## Calculated mean nearest-neighbour distance and layer spacing of sheets that contain bismuth

Listed below are the mean nearest-neighbour distance and layer spacing of 13 sheets that contain bismuth, as calculated with PET-MAD-S 1.6+D3(BJ) in UPET.

```
crystal           form  mean nearest-neighbour distance (Å)  layer spacing (Å)
BiSbN2F2      2 layers                                 2.07             5.8257
Tl2Pt4Bi3I3   2 layers                                 2.75             6.0879
BiSbBr6       2 layers                                 2.83             6.3778
AgBiCl2O      2 layers                                 2.43             6.4149
AgBiP2Se6     2 layers                                 2.33             6.7186
Bi2BrClO2     2 layers                                 2.58             7.8386
Bi3SbTeSe3S2  2 layers                                 2.82             9.6340
Bi3SbTe3S3    2 layers                                 2.88             9.9179
BiSbTe2S      3 layers                                 2.93             9.9796
Bi2Sb2Te3Se3  2 layers                                 2.89            10.0092
BiSb3Te3Se3   2 layers                                 2.86            10.0271
BiSbTe2Se     3 layers                                 2.97            10.1411
BiSb3Te4Se2   2 layers                                 2.96            10.2194
```

A broad positive relation between layer spacing and mean nearest-neighbour distance is seen: the crystals with a larger layer spacing mostly show a larger mean nearest-neighbour distance. Counter to the trend, AgBiP2Se6 shows a mean nearest-neighbour distance of 2.33 Å, which is smaller than the 2.75 Å found for Tl2Pt4Bi3I3, even though AgBiP2Se6 has the larger layer spacing (6.7186 Å against 6.0879 Å). A further exception is given by Bi2BrClO2 and BiSbBr6: Bi2BrClO2 has the larger layer spacing (7.8386 Å against 6.3778 Å), yet its mean nearest-neighbour distance of 2.58 Å is smaller than that of BiSbBr6 (2.83 Å).